### Calculated defect formation energy, maximum shift of a host atom and outward shift of the neighbours of point defects in crystals that contain silicon

The table lists the defect formation energy, maximum shift of a host atom and outward shift of the neighbours of 11 point defects in crystals that contain silicon, calculated with PET-MAD-S 1.6 in UPET 0.3.1.

| crystal | crystal structure | defect | defect formation energy (eV) | max. shift of a host atom (Å) | mean outward shift of neighbours (Å) |
|---|---|---|---|---|---|
| Si7Ge3 | R3m | Si-on-Ge antisite (next to 4 Ge), cell of 40 atoms | 0.00 | 0.0 | -0.04 |
| TiNbW2Si4 | Pmm2 | W vacancy (next to 6 Si, 4 Ti and 2 W), cell of 31 atoms | 1.49 | 0.1 | -0.04 |
| TaW3Si8 | Pmmm | Si vacancy (next to 5 Si, 2 Ta and 3 W), cell of 23 atoms | 2.06 | 0.1 | -0.03 |
| Si3Ge3Sn2 | Cm | Ge-on-Sn antisite (next to 2 Ge, 1 Si and 1 Sn), cell of 32 atoms | -0.17 | 0.1 | -0.13 |
| Si3Pb2C5 | C2 | C vacancy (site 2 of 3), cell of 29 atoms | 0.22 | 0.3 | 0.22 |
| PtIrSi2 | Cm | Pt vacancy (site 3 of 3), cell of 31 atoms | 2.18 | 0.3 | -0.07 |
| Si5Ge | I-4m2 | Si vacancy (site 3 of 3), cell of 29 atoms | 3.64 | 0.4 | -0.24 |
| SiGe11 | Cm | Ge vacancy (site 3 of 11), cell of 23 atoms | 3.08 | 0.4 | -0.25 |
| Si4Ge | Imm2 | Si vacancy (site 2 of 5), cell of 29 atoms | 3.90 | 0.5 | -0.31 |
| Si5Ge7Sn2 | Imm2 | Sn vacancy, cell of 27 atoms | 2.53 | 0.7 | -0.46 |
| SiGeC | P3m1 | Si vacancy (3-fold site), cell of 23 atoms | -0.26 | 2.0 | 0.03 |

The largest outward shift of the neighbours in the table belongs to the C vacancy in Si3Pb2C5 (0.22 Å), the smallest to the Sn vacancy in Si5Ge7Sn2 (-0.46 Å). The outward shift of the neighbours generally runs against the defect formation energy: a higher defect formation energy mostly comes with a smaller outward shift of the neighbours. Against this tendency, the Si vacancy in TaW3Si8 combines a higher defect formation energy than the Ge-on-Sn antisite in Si3Ge3Sn2 (2.06 eV against -0.17 eV) with an outward shift of the neighbours that is larger (-0.03 Å against -0.13 Å). The 7 crystals that contain germanium have a mean outward shift of the neighbours of -0.20 Å, the others a mean of 0.02 Å. Defect energies are for neutral defects, with atoms exchanged with the pure elements.